For 9 crystals of space group R3m, the volume per atom and density were calculated with MACE-MPA-0+D3(BJ), using MACE 0.3.16, and are given below. No calculation was needed for the mean atomic mass, which followed from the formula.

```json
[
  {"crystal": "MgZnBrN", "volume per atom (Å³)": 14.4, "density (g/cm³)": 5.289, "mean atomic mass (u)": 45.9},
  {"crystal": "Sc4ZnAs4S", "volume per atom (Å³)": 26.7, "density (g/cm³)": 3.589, "mean atomic mass (u)": 57.7},
  {"crystal": "AlGaIn3P5", "volume per atom (Å³)": 23.6, "density (g/cm³)": 4.196, "mean atomic mass (u)": 59.6},
  {"crystal": "VCu3Se3S", "volume per atom (Å³)": 20.2, "density (g/cm³)": 5.253, "mean atomic mass (u)": 63.8},
  {"crystal": "GaSe", "volume per atom (Å³)": 24.6, "density (g/cm³)": 5.022, "mean atomic mass (u)": 74.3},
  {"crystal": "MgZnTe2", "volume per atom (Å³)": 30.9, "density (g/cm³)": 4.631, "mean atomic mass (u)": 86.2},
  {"crystal": "InTlP2", "volume per atom (Å³)": 26.5, "density (g/cm³)": 5.979, "mean atomic mass (u)": 95.3},
  {"crystal": "BiSbSe3", "volume per atom (Å³)": 27.3, "density (g/cm³)": 6.909, "mean atomic mass (u)": 113.5},
  {"crystal": "InTe", "volume per atom (Å³)": 35.2, "density (g/cm³)": 5.713, "mean atomic mass (u)": 121.2}
]
```

The largest volume per atom in the table, 35.2 Å³, was found for InTe. The smallest, 14.4 Å³, was found for MgZnBrN. In most cases, a higher mean atomic mass went with a larger volume per atom. One counterexample was VCu3Se3S, whose mean atomic mass of 63.8 u was higher than that of Sc4ZnAs4S, at 57.7 u. Its volume per atom, 20.2 Å³, was nevertheless smaller than the 26.7 Å³ found for Sc4ZnAs4S.